Static permittivity, Debye temperature and elastic constant C33 across a set of crystals that contain lithium

Below are the static permittivity, Debye temperature and elastic constant C33 of 11 crystals that contain lithium. All values come from calculations with PBEsol in VASP.

```
crystal	structure	static relative permittivity	elastic Debye temperature (K)	C33 (GPa)
LiNbCl6	R-3	15.83	224	37.24
LiMg2AlSe4	I-42m	7.34	249	54.20
LiInO2	P4_12_12	7.85	302	107.84
Li4IN	R-3m	11.85	367	68.71
LiRhO2	R-3m	23.08	452	163.80
Sr3LiAsO6	R-3c	13.31	481	194.65
Li2NbBiO6	R-3	38.71	525	206.95
LiTaO3	R3c	40.40	527	275.59
NaLi5P2	P3m1	12.14	549	61.36
Li2TaSbO6	R3	23.27	601	289.14
Li2TaPO6	R3	27.64	755	354.78
```

Of all entries, LiTaO3 shows the highest static permittivity and LiMg2AlSe4 the lowest, with 40.40 and 7.34 respectively. Crystals with a higher static permittivity mostly have a higher elastic constant C33 as well.

With a static permittivity of 15.83, LiNbCl6 exceeds LiInO2 (7.85) in this respect, yet the elastic constant C33 of LiNbCl6, 37.24 GPa, is lower than that of LiInO2, 107.84 GPa. The 3 crystals that contain tantalum have a mean static permittivity of 30.44, the others one of 16.26.